Here we look at 16 crystals that contain oxygen. Their band gaps, as listed below, are results of calculations with rSCAN, performed in GPAW 26.7.0. The crystal structures used here had previously been relaxed with r2SCAN. The column of mean atomic masses requires no calculation of this kind, since it is determined by the formula alone.

| crystal | structure | band gap (eV) | mean atomic mass (u) |
|---|---|---|---|
| Na2SnPbO4 | P-6m2 | 0.0 | 54 |
| Li3Fe3PdO8 | R-3m | 0.7 | 28 |
| NbCu3S2O2 | Cmm2 | 1.5 | 47 |
| SnO2 | rutile | 1.7 | 50 |
| Al3InO6 | Pm | 2.4 | 29 |
| LiO | P6_3/mmc | 2.7 | 11 |
| NaTi2BiO6 | P4mm | 2.8 | 42 |
| Nb2O5 | Pbam | 3.0 | 38 |
| TaAlO4 | I4_1md | 3.2 | 45 |
| BaHf2SnO6 | Pmm2 | 3.6 | 71 |
| Ba2ZrHfO6 | P4/mmm | 3.9 | 64 |
| GeO2 | P6_222 | 3.9 | 35 |
| ScAsO4 | I4_1/amd | 4.6 | 31 |
| AlGaO3 | R3c | 4.7 | 29 |
| ZrSiGeO6 | P2 | 5.2 | 32 |
| CsClO4 | F-43m | 6.3 | 39 |

In this table, band gap and mean atomic mass show no clear relation to each other. The 3 crystals that contain tin have a mean band gap of 1.8 eV, while the others have a mean of 3.5 eV.